For 15 crystals that contain arsenic, volume per atom, density and band gap were calculated with PBE+D3 in SIESTA 5.4.2 and are tabulated below. Unlike the other columns, the mean atomic mass follows from the formula alone.

| crystal | structure | volume per atom (Å³) | density (g/cm³) | band gap (eV) | mean atomic mass (u) |
|---|---|---|---|---|---|
| In2SbAs | P3m1 | 32.6 | 5.4 | 0.0 | 107 |
| In4SbAs3 | P-43m | 30.8 | 5.4 | 0.0 | 101 |
| Al2In3Sb3As2 | R3m | 30.8 | 4.9 | 0.0 | 91 |
| GaIn3Sb2AsP | Pmm2 | 30.3 | 5.2 | 0.0 | 95 |
| GaIn2As3 | I-4m2 | 27.4 | 5.3 | 0.0 | 87 |
| GaInAs2 | P-4m2 | 26.5 | 5.2 | 0.0 | 84 |
| Al2GaSb2As5 | Cm | 26.2 | 4.7 | 0.0 | 74 |
| Mg2AsCl | R3m | 26.0 | 2.5 | 0.0 | 40 |
| Ga3SbAs2 | I-4m2 | 25.6 | 5.2 | 0.0 | 80 |
| AlGa3SbAs3 | Pmm2 | 25.0 | 4.8 | 0.2 | 73 |
| BaCaMg4As4 | P2/m | 25.0 | 3.8 | 1.2 | 57 |
| AlGa3SbAs2P | Pm | 24.3 | 4.6 | 0.4 | 67 |
| Al2GaAsP2 | I-4m2 | 21.6 | 3.3 | 1.6 | 43 |
| BiAsF10 | P4/m | 15.2 | 4.3 | 1.6 | 39 |
| Li4AsH | I4_1/a | 14.4 | 2.0 | 0.8 | 17 |

Where the density is higher, the mean atomic mass is usually higher too. One case against the tendency is GaIn2As3 versus GaIn3Sb2AsP: density 5.3 g/cm³ against 5.2 g/cm³, but mean atomic mass 87 u against 95 u, so the mean atomic mass of GaIn2As3 is lower. GaInAs2 is another exception: its density is higher than that of Al2In3Sb3As2 (5.2 g/cm³ against 4.9 g/cm³), yet its mean atomic mass is lower (84 u against 91 u). The volume per atom explains why Al2In3Sb3As2 is less dense than GaInAs2 despite its heavier atoms: 30.8 Å³ for Al2In3Sb3As2 against 26.5 Å³ for GaInAs2. Averaged over the 6 crystals that contain indium, the density is 5.2 g/cm³. For the rest it is 3.9 g/cm³.